## Gap between filled and empty levels and maximum atomic spin moment computed for point defects in crystals that contain tungsten

The table below lists the gap between filled and empty levels and maximum atomic spin moment of 14 point defects in crystals that contain tungsten, calculated with HSE06 in VASP 6.6.1. Before the calculations, each structure was relaxed using r2SCAN.

| crystal | crystal structure | defect | gap between filled and empty levels (eV) | max. spin moment of an atom (μB) |
|---|---|---|---|---|
| Mn3WO6 | R-3 | Mo-doped, cell of 40 atoms | 1.778 | 4.6 |
| NiWO4 | P2/c | Ni vacancy, cell of 23 atoms | 0.000 | 1.6 |
| WO3 | P4/ncc | Mg-doped, cell of 32 atoms | 0.000 | 1.1 |
| Sc3Al3WO12 | R3 | O interstitial, cell of 39 atoms | 0.227 | 0.8 |
| WSnO5 | C2 | Al-doped, cell of 28 atoms | 2.042 | 0.7 |
| HfW2O8 | P-3m1 | Ta-doped, cell of 33 atoms | 1.579 | 0.7 |
| SrWO4 | I4_1/a | Sc-doped, cell of 24 atoms | 0.999 | 0.7 |
| Ba2CdWO6 | Fm-3m | Ba vacancy, cell of 29 atoms | 0.584 | 0.5 |
| WPbO4 | P2_13 | V-doped, cell of 24 atoms | 0.000 | 0.4 |
| CaWO4 | I4_1/a | 12.5% Bi | 0.000 | 0.3 |
| Mg3WN4 | Pmn2_1 | V-doped, cell of 32 atoms | 0.813 | 0.3 |
| WMoSe2S2 | – | Bi-doped, sheet, cell of 36 atoms | 0.703 | 0.2 |
| WSeS | – | 14.3% Bi, sheet | 0.375 | 0.2 |
| WTeSe | – | P-doped, sheet, cell of 36 atoms | 0.777 | 0.2 |

The maximum atomic spin moment and the gap between filled and empty levels show no clear relation in this table.